The following table holds 10 tellurium vacancies. For each of them the maximum shift of a host atom, defect formation energy and maximum gap near the Fermi level were calculated with r2SCAN, and the program used was VASP 6.6.1.

```
crystal,crystal structure,defect,max. shift of a host atom (Å),defect formation energy (eV),max. gap near the Fermi level (eV)
Ge2SnTe2Se,P3m1,"Te vacancy (6-fold site), cell of 23 atoms",0.55,1.879,0.364
GeSb2Te4,–,"Te vacancy (next to 3 Ge and 3 Sb), sheet, cell of 27 atoms",0.47,1.589,0.420
BiSbTe3,–,"Te vacancy (next to 3 Bi and 3 Sb), sheet, cell of 19 atoms",0.54,1.833,0.445
InBi2SbTe6,–,"Te vacancy (next to 2 Bi and 1 In), sheet, cell of 19 atoms",0.53,1.392,0.472
SrGa2Te4,Cccm,"Te vacancy (site 1 of 2), cell of 27 atoms",0.86,2.120,0.741
Zn5HgTe6,P3m1,"Te vacancy (site 4 of 6), cell of 35 atoms",0.78,1.527,0.818
MgHgTe2,R3m,"Te vacancy (next to 1 Hg and 3 Mg), cell of 27 atoms",1.94,2.308,0.920
Li2Cu2TeSe,P4mm,"Te vacancy, cell of 23 atoms",0.29,2.291,1.065
ZnCdTe2,P3m1,"Te vacancy (next to 1 Cd and 3 Zn), cell of 35 atoms",1.83,3.210,1.160
Mg2ZnCd2Te5,Cm,"Te vacancy (next to 1 Cd, 2 Mg and 1 Zn), cell of 29 atoms",1.24,3.310,2.027
```

The defect formation energy is highest for the Te vacancy in Mg2ZnCd2Te5, at 3.310 eV, and lowest for the Te vacancy in InBi2SbTe6, at 1.392 eV. As a rule of thumb, a higher defect formation energy goes with a larger maximum gap near the Fermi level in this table, with some exceptions. The Te vacancy in Ge2SnTe2Se and the Te vacancy in InBi2SbTe6 go against the tendency. Although the defect formation energy of the Te vacancy in Ge2SnTe2Se is higher (1.879 eV versus 1.392 eV), its maximum gap near the Fermi level is smaller than that of the Te vacancy in InBi2SbTe6 (0.364 eV versus 0.472 eV). The mean defect formation energy is 1.605 eV for the 3 crystals that contain antimony and 2.378 eV for all the others.